Here we compare lattice parameter a and effective electron mass for 9 crystals of space group P3m1 that contain sulfur. The values come from calculations with PBE+D3(BJ), run in VASP 6.6.1.

\begin{tabular}{lrr}
\hline
crystal & a (Å) & electron mass (mₑ) \\
\hline
Cd8Se3S5 & 4.2087 & 0.09 \\
Zn2CdHgS4 & 3.9566 & 0.11 \\
Hf3SnSe5S3 & 3.6987 & 0.50 \\
Sn5SeS9 & 3.6848 & 0.39 \\
AlGa4In3S8 & 3.6840 & 0.20 \\
Ga2SeS & 3.6816 & 0.17 \\
Zr4SeS7 & 3.6474 & 0.58 \\
Al3Ga5S8 & 3.5705 & 0.67 \\
W2Se3S & 3.2475 & 0.47 \\
\hline
\end{tabular}

Crystals with a larger lattice parameter a mostly have a smaller effective electron mass. The trend is not strict. Take Hf3SnSe5S3 and Ga2SeS. Hf3SnSe5S3 has the larger lattice parameter a, 3.6987 Å against 3.6816 Å. But its effective electron mass is larger, 0.50 mₑ against 0.17 mₑ. The largest lattice parameter a belongs to Cd8Se3S5 (4.2087 Å). The smallest lattice parameter a belongs to W2Se3S (3.2475 Å).